Calculated Fermi velocity and lattice parameter a of 6 crystals of space group R3m. Method r2SCAN, program unnamed.

| crystal | mean Fermi velocity (×10⁵ m/s) | a (Å) |
|---|---|---|
| NbSiC2 | 3.4 | 3.202 |
| Si3C | 6.7 | 3.395 |
| WSiC2 | 3.5 | 3.099 |
| TiN | 2.7 | 2.944 |
| VSiC2 | 2.7 | 3.095 |
| MoSiC2 | 3.2 | 3.105 |

On the whole, the larger the lattice parameter a, the higher the Fermi velocity. Against the trend, NbSiC2 has a larger lattice parameter a than WSiC2, 3.202 Å against 3.099 Å, while its Fermi velocity of 3.4 ×10⁵ m/s is lower than the 3.5 ×10⁵ m/s of WSiC2.